Set: 13 crystals with the zinc-blende structure. Quantities: formation energy and mean nearest-neighbour distance. Source: PET-OMat-S calculations in UPET.

```
crystal  formation energy (eV/atom)  mean nearest-neighbour distance (Å)
PdSb                         -0.063                                2.602
AgSe                          0.076                                2.583
NbP                          -0.069                                2.421
NiGe                          0.270                                2.302
LuTe                         -0.684                                2.927
CrSe                         -0.167                                2.517
NbN                          -0.713                                2.073
FeSi                          0.710                                2.235
VN                           -0.889                                1.925
WP                            0.565                                2.352
RhGe                         -0.007                                2.388
WN                            0.094                                2.017
BN                           -1.273                                1.568
```

Sorting by formation energy does not sort the mean nearest-neighbour distance in any clear way. Top of the range in mean nearest-neighbour distance: LuTe, 2.927 Å. Bottom: BN, 1.568 Å.